### Maximum zone-centre phonon frequency without LO shift, volume per atom and density of crystals of space group P3_221

The following table gathers 6 crystals of space group P3_221, together with their maximum zone-centre phonon frequency without LO shift, volume per atom and density as calculated at the PBE level in CP2K 2026.2.

```
crystal,"max. phonon at Γ, no LO shift (cm⁻¹)",volume per atom (Å³),density (g/cm³)
HgTe,164,33.485,8.138
HgSe,218,29.509,7.866
Te,128,34.925,6.067
GeO2,857,14.178,4.085
CO2,1145,7.402,3.291
TiO2,959,20.007,2.209
```

The volume per atom ranges from 7.402 Å³ for CO2 up to 34.925 Å³ for Te. There is a general tendency in the table for the maximum zone-centre phonon frequency without LO shift to decrease as the volume per atom increases. You can see an exception in TiO2 and GeO2: TiO2 has the larger volume per atom of the two, 20.007 Å³ compared with 14.178 Å³, and still its maximum zone-centre phonon frequency without LO shift (959 cm⁻¹) is higher than that of GeO2 (857 cm⁻¹). For the 3 crystals in the table that contain oxygen, the volume per atom averages 13.862 Å³. The other crystals have a mean volume per atom of 32.640 Å³.